Single layers that contain selenium: density of states near the Fermi level and work function

This table summarises the density of states near the Fermi level and work function of 8 single layers that contain selenium. The values are not measured but were calculated with PBE in GPAW. These calculations start from structures that had already been relaxed with PBEsol.

| crystal | DOS within 0.2 eV of the Fermi level (states/eV per atom) | work function (eV) |
|---|---|---|
| HfSnSe4 | 0.19 | 5.811 |
| HfGe3Se6S2 | 0.26 | 5.704 |
| VPtSe2S2 | 0.37 | 5.319 |
| WMo3Se12 | 0.40 | 4.966 |
| ReMoSe4 | 0.43 | 4.265 |
| NbSnSe4 | 0.43 | 5.314 |
| TaNbSe2S2 | 0.51 | 4.968 |
| FeRuSeC | 0.84 | 4.634 |

The work function is largest for HfSnSe4, at 5.811 eV, and smallest for ReMoSe4, at 4.265 eV. As a rule, though with some exceptions, the crystals with a higher density of states near the Fermi level are those with a smaller work function. NbSnSe4 departs from this trend. Its density of states near the Fermi level is higher than that of WMo3Se12 (0.43 states/eV per atom against 0.40 states/eV per atom), yet its work function is larger (5.314 eV against 4.966 eV).